**The band gaps of crystals that contain indium**

In this section we look at 9 crystals that contain indium, whose band gaps were calculated with HSE03 in the unnamed plane-wave code and are given in the table below. The geometries entering these calculations come from a prior relaxation with PBEsol. We should add that the mean atomic mass does not come from the calculations, since it is fixed by the chemical formula alone.

```
crystal     structure  band gap (eV)  mean atomic mass (u)
TaInO4           P2/c            5.1                 59.96
Al3InN4        I4/mmm            3.3                 31.47
ScAl2InN4        P3m1            2.5                 33.72
Sc2InBN4         R-3m            2.2                 33.95
Ga2InAsP2        Imm2            1.4                 65.19
AlIn4As2P3        R3m            1.0                 72.90
Ga2InAs3        I-4m2            0.7                 79.84
GaIn3As4         P3m1            0.2                 89.23
AlIn6Sb4P3        R3m            0.0                 92.56
```

The band gap is largest for TaInO4, where it reaches 5.1 eV, and smallest for AlIn6Sb4P3, where it comes to 0.0 eV. On the whole, crystals with a higher mean atomic mass tend to have a smaller band gap, although the trend is not without exceptions. The tendency does not hold for TaInO4 and ScAl2InN4. With a higher mean atomic mass (59.96 u against 33.72 u), TaInO4 still has a larger band gap (5.1 eV against 2.5 eV).